## Sheets that contain tellurium and their mean nearest-neighbour distance, layer spacing and energy above the bulk

The table below lists the mean nearest-neighbour distance, layer spacing and energy above the bulk of 9 sheets that contain tellurium, calculated with SevenNet-0+D3(BJ) in SevenNet 0.13.0.

```
crystal         form  mean nearest-neighbour distance (Å)  layer spacing (Å)  energy above the bulk (J/m²)
MnBi2Te4    2 layers                                 2.96            13.7077                         0.428
BiSbTe3     3 layers                                 3.06            10.1097                         0.436
Sb2Te2S     3 layers                                 2.90             9.7760                         0.444
Sb4Te2Se3S  2 layers                                 2.86             9.7218                         0.413
BiSb3Te3S3  2 layers                                 2.82             9.6685                         0.434
WTeS        4 layers                                 2.52             6.5728                         0.688
BiTeCl      3 layers                                 2.99             6.3429                         0.261
TeO2        2 layers                                 1.94             5.9491                         0.614
Sb2Te2O     2 layers                                 2.55             5.8381                         0.456
```

There is a tendency for the mean nearest-neighbour distance to be smaller where the energy above the bulk is higher. This does not hold for BiSbTe3 and Sb4Te2Se3S. The energy above the bulk of BiSbTe3 is higher (0.436 J/m² against 0.413 J/m²), while its mean nearest-neighbour distance is larger (3.06 Å against 2.86 Å).

Of all entries, WTeS has the highest energy above the bulk (0.688 J/m²) and BiTeCl the lowest (0.261 J/m²). Averaged over the 4 crystals that contain bismuth, the energy above the bulk is 0.390 J/m², compared with 0.523 J/m² for the rest.